Here are 9 crystals that contain vanadium with their maximum atomic spin moments. The values come from r2SCAN+rVV10 calculations run in the unnamed plane-wave code. Before these calculations, the structures had been relaxed with PBEsol, which is another method. The mean atomic mass column comes straight from the formula, not from the calculations.

```
crystal           mean atomic mass (u)  max. spin moment of an atom (μB)
V2Mn2O7 (C2/m)                    29.4                             3.829
VCoAsO6 (Cc)                      31.2                             2.504
VNiAsO6 (Cc)                      31.2                             1.622
VBiSe4 (Cmmm)                     96.0                             1.282
Ta5V5N12 (P321)                   60.3                             1.050
VNiBiO6 (Cc)                      46.1                             1.014
VO2 (P4_2/mnm)                    27.6                             0.877
TiVO4 (P-42_1m)                   27.1                             0.803
Sr2VGeO6 (P-3m1)                  39.5                             0.786
```

The mean atomic mass and the maximum atomic spin moment don't appear to be related in any obvious way here. The largest maximum atomic spin moment here belongs to V2Mn2O7, at 3.829 μB. The smallest maximum atomic spin moment belongs to Sr2VGeO6, at 0.786 μB.